**The Young's modulus, elastic constant C33, minimum optical phonon frequency and longitudinal speed of sound of crystals that contain aluminium**

In the table below are the Young's modulus, elastic constant C33, minimum optical phonon frequency and longitudinal speed of sound of 10 crystals that contain aluminium. These values were not taken from elsewhere but calculated by us with PET-OMAD-S in UPET.

| crystal | structure | Young's modulus (GPa) | C33 (GPa) | min. optical phonon at Γ (cm⁻¹) | longitudinal speed of sound (km/s) |
|---|---|---|---|---|---|
| NbAl5 | R-3c | 192.61 | 234.45 | 154.67 | 7.3 |
| Al4SbAsP2 | I-42m | 92.75 | 100.54 | 97.65 | 6.0 |
| Al3BAs4 | R3m | 102.84 | 165.87 | 53.54 | 5.7 |
| AlInP2 | R3m | 88.28 | 136.94 | 68.77 | 5.7 |
| YScAl2N4 | R-3m | 311.67 | 459.00 | 107.37 | 8.8 |
| Sc2AlGa | P4/mmm | 102.53 | 96.09 | 60.86 | 5.6 |
| AlAgSe2 | I-42d | 38.54 | 69.15 | 22.79 | 3.9 |
| Al3NiIrRu | P4mm | 271.22 | 340.21 | 106.75 | 6.0 |
| Al2InSb3 | P3m1 | 63.74 | 92.23 | 35.81 | 4.1 |
| Al5SbAs4 | R3m | 84.08 | 124.64 | 41.85 | 5.3 |

The table suggests that a higher elastic constant C33 goes, more often than not, with a higher Young's modulus. Against this trend, AlInP2 combines a higher elastic constant C33 than Sc2AlGa (136.94 GPa versus 96.09 GPa) with a Young's modulus that is lower (88.28 GPa versus 102.53 GPa). The 3 crystals that contain antimony have a mean elastic constant C33 of 105.80 GPa, against 214.53 GPa for the remaining ones. Among these crystals, YScAl2N4 has the highest elastic constant C33, at 459.00 GPa, while AlAgSe2 has the lowest, at 69.15 GPa.